### Computed distance to the site's neighbours and change in volume per atom for selected point defects in crystals that contain copper

We calculated the distance to the site's neighbours and change in volume per atom for 11 point defects in crystals that contain copper with EAM in LAMMPS. The results are given in the table.

| crystal | crystal structure | defect | mean distance to neighbours (Å) | change in volume (%) |
|---|---|---|---|---|
| NiCu6Pt | P4/mmm | Fe-doped, cell of 32 atoms | 2.53 | −0.17 |
| CuPt | R-3m | 6.25% Ag | 2.69 | 1.50 |
| Al2Cu | antifluorite | 12.5% Co | 2.53 | −0.15 |
| CoNiCu | P3m1 | 25% Fe | 2.52 | 0.54 |
| Ni2Cu3 | R-3m | 25% Pt | 2.60 | 2.87 |
| Al5Cu3 | Pm | 8.33% Ag | 2.81 | 0.95 |
| Cu4Ag3Pt | Pmm2 | 25% Pd | 2.73 | 2.02 |
| Cu3Au | P-6m2 | 11.1% Pt | 2.68 | −0.86 |
| CoCu2 | I4/mmm | 25% Fe | 2.54 | 0.16 |
| TiCu4W | F-43m | 12.5% Ta | 2.86 | 0.09 |
| Al4CuPt | P4/mmm | Ag-doped, cell of 24 atoms | 2.64 | 2.14 |

The distance to the site's neighbours did not follow the change in volume per atom in any clear way here. In this set, the change in volume per atom ranged from −0.86 % for Cu3Au with 11.1% Pt to 2.87 % for Ni2Cu3 with 25% Pt.